Calculations with PBE, carried out in CP2K 2026.2, provide the band gap, effective hole mass and effective electron mass of the 8 crystals of space group Pmn2_1 listed in the table below.

```
crystal      band gap (eV)  hole mass (mₑ)  electron mass (mₑ)
ZrGeO4                1.59           1.867                 0.4
Al3Ga3As4P2           1.29           0.185                 0.1
WSnO5                 1.20           2.396                 0.8
MgAg2SiS4             1.47           1.028                 0.2
Sc2SnPbO6             2.02           1.619                 3.3
Li3PO4                5.90           3.314                 0.6
CaSO4                 5.59           3.074                 0.5
TaNbSe5               0.65           0.591                 0.6
```

On the whole, the effective hole mass is larger where the band gap is larger. The tendency does not hold for MgAg2SiS4 and WSnO5. The band gap is 1.47 eV for MgAg2SiS4 and 1.20 eV for WSnO5, but the effective hole mass of MgAg2SiS4, 1.028 mₑ, is smaller than the 2.396 mₑ of WSnO5. Averaged over the 5 crystals that contain oxygen, the band gap is 3.26 eV. For the others, the mean is 1.14 eV.